## Computed elastic constant C12, formation energy, elastic constant C11 and shear modulus for crystals of space group P-3m1

For 7 crystals of space group P-3m1, the table gives the elastic constant C12, formation energy, elastic constant C11 and shear modulus obtained from MACE-MPA-0 calculations in MACE 0.3.16.

```
crystal    C12 (GPa)  formation energy (eV/atom)  C11 (GPa)  shear modulus (GPa)
EuCd2SbAs      37.55                       -0.56      77.56                   17
Ag3IBr2        33.24                       -0.40      50.78                    9
NbV2B2C       173.07                       -0.45     464.47                  153
HfTi2N3       150.02                       -1.78     454.31                  150
Cu3AuSn4       67.57                       -0.07      94.32                   22
NiPdBi2        69.09                       -0.18     116.74                   30
Al3Co2         87.75                       -0.46     226.12                   78
```

Every crystal takes the same place in the ranking by shear modulus as in the ranking by elastic constant C12. The highest elastic constant C12 in the table belongs to NbV2B2C (173.07 GPa), the lowest to Ag3IBr2 (33.24 GPa).